We calculate the maximum zone-centre phonon frequency without LO shift and density of 13 crystals of space group Imm2 that contain nitrogen with SevenNet-0 in SevenNet and collect the values in the table below.

```json
[
  {"crystal": "YScGaN3", "max. phonon at Γ, no LO shift (cm⁻¹)": 566.76, "density (g/cm³)": 5.58},
  {"crystal": "GaIn2As2N", "max. phonon at Γ, no LO shift (cm⁻¹)": 381.66, "density (g/cm³)": 5.71},
  {"crystal": "YScInN3", "max. phonon at Γ, no LO shift (cm⁻¹)": 515.15, "density (g/cm³)": 6.11},
  {"crystal": "ZrTiCrN3", "max. phonon at Γ, no LO shift (cm⁻¹)": 494.89, "density (g/cm³)": 6.19},
  {"crystal": "Sc2GaIn2N5", "max. phonon at Γ, no LO shift (cm⁻¹)": 548.19, "density (g/cm³)": 6.43},
  {"crystal": "Nb2CrCN2", "max. phonon at Γ, no LO shift (cm⁻¹)": 562.17, "density (g/cm³)": 7.29},
  {"crystal": "TaNb5N6", "max. phonon at Γ, no LO shift (cm⁻¹)": 587.88, "density (g/cm³)": 9.12},
  {"crystal": "ZrHfNbN3", "max. phonon at Γ, no LO shift (cm⁻¹)": 468.30, "density (g/cm³)": 9.53},
  {"crystal": "TiTaNbN3", "max. phonon at Γ, no LO shift (cm⁻¹)": 455.36, "density (g/cm³)": 9.54},
  {"crystal": "TaNb3N4", "max. phonon at Γ, no LO shift (cm⁻¹)": 509.33, "density (g/cm³)": 9.77},
  {"crystal": "NbCrWN3", "max. phonon at Γ, no LO shift (cm⁻¹)": 611.93, "density (g/cm³)": 9.98},
  {"crystal": "VWN2", "max. phonon at Γ, no LO shift (cm⁻¹)": 498.74, "density (g/cm³)": 11.38},
  {"crystal": "W2MoN3", "max. phonon at Γ, no LO shift (cm⁻¹)": 505.46, "density (g/cm³)": 13.47}
]
```

Knowing the maximum zone-centre phonon frequency without LO shift tells us little about the density here. The density peaks at 13.47 g/cm³ for W2MoN3 and bottoms out at 5.58 g/cm³ for YScGaN3.